**Summary of calculated maximum zone-centre phonon frequency without LO shift, density and minimum optical phonon frequency in crystals of two elements**

We calculated the maximum zone-centre phonon frequency without LO shift, density and minimum optical phonon frequency of 12 crystals of two elements with HSE06, using the unnamed code, and collect the results here. Only the mean atomic mass is not a calculated result. It is obtained from the chemical formula.

```
crystal              max. phonon at Γ, no LO shift (cm⁻¹)  density (g/cm³)  min. optical phonon at Γ (cm⁻¹)  mean atomic mass (u)
Ag2O (antifluorite)                                   107              8.1                             −160                    77
InAg5 (P-62m)                                         153              9.9                               65                   109
ZnTe (wurtzite)                                       176              5.5                               43                    96
CdSe (wurtzite)                                       183              5.5                               37                    96
AlSb (Cmcm)                                           246              5.3                               76                    74
CdS (wurtzite)                                        296              4.7                               46                    72
Cu2Se (Pn-3m)                                         318              4.7                               32                    69
HfMo2 (cubic Laves)                                   334             11.5                              146                   123
Mg2C (antifluorite)                                   418              2.5                              381                    20
SiS2 (P3_221)                                         554              2.3                               60                    31
GaN (wurtzite)                                        708              6.1                              145                    42
Al4C3 (R-3m)                                          890              3.0                              178                    21
```

As a rule, the maximum zone-centre phonon frequency without LO shift is higher where the minimum optical phonon frequency is higher, with some exceptions. One exception is InAg5, with a minimum optical phonon frequency of 65 cm⁻¹ and a maximum zone-centre phonon frequency without LO shift of 153 cm⁻¹, compared with Cu2Se, with a minimum optical phonon frequency of 32 cm⁻¹ and a maximum zone-centre phonon frequency without LO shift of 318 cm⁻¹. Its minimum optical phonon frequency is higher, but its maximum zone-centre phonon frequency without LO shift is lower. In the phonon table, a negative frequency stands for an imaginary one. Any such entry means the structure is not stable in this form.